**Computed lattice parameter b and density across crystals of space group Immm that contain silicon**

Here are 6 crystals of space group Immm that contain silicon with their lattice parameter b and density, all calculated with optB88-vdW in VASP.

\begin{tabular}{lrr}
\hline
crystal & b (Å) & density (g/cm³) \\
\hline
NiPt2Si6 & 5.7095 & 7.3 \\
SiGe2SnO8 & 6.2969 & 5.8 \\
NiRu2Si6 & 5.9823 & 5.4 \\
NiPd2Si6 & 5.8206 & 5.2 \\
Co2NiSi6 & 5.3978 & 4.9 \\
V2NiSi6 & 6.9562 & 4.2 \\
\hline
\end{tabular}

The lattice parameter b tells you little about the density here. The two show no clear link in this table. The lattice parameter b ranges from 5.3978 Å for Co2NiSi6 up to 6.9562 Å for V2NiSi6.